# Density of states near the Fermi level, density and lattice parameter a of crystals of space group Pm-3m

The table holds calculated density of states near the Fermi level, density and lattice parameter a of 8 crystals of space group Pm-3m. Method: TM. Program: VASP 6.6.1. Unlike the other values, the mean atomic mass is fixed by the formula.

```
crystal,DOS within 0.2 eV of the Fermi level (states/eV per atom),mean atomic mass (u),density (g/cm³),a (Å)
Cd3PbTe4,0.2,131.85,7.6,6.126
Y3MgN,1.1,61.01,4.4,4.858
Y3ZnN,0.9,69.22,5.4,4.748
Y3CuN,1.3,68.85,5.4,4.718
Ta3MoC4,0.4,85.86,13.1,4.428
Ta3WC4,0.3,96.84,14.8,4.426
TiTa3C4,0.3,79.85,12.3,4.422
Ta3VC4,0.4,80.23,12.6,4.394
```

Ta3WC4 has the highest density in the table, 14.8 g/cm³. The lowest density belongs to Y3MgN, with 4.4 g/cm³. A higher mean atomic mass mostly goes with a higher density. Cd3PbTe4 and Ta3MoC4 break the trend. The mean atomic mass is higher for Cd3PbTe4 (131.85 u) than for Ta3MoC4 (85.86 u). The density is lower for Cd3PbTe4 (7.6 g/cm³) than for Ta3MoC4 (13.1 g/cm³). Cd3PbTe4 is less dense than Ta3MoC4 although its atoms are heavier. They take up more room (28.743 Å³ per atom against 10.851 Å³). That is the whole reason, since density is mean atomic mass over volume per atom.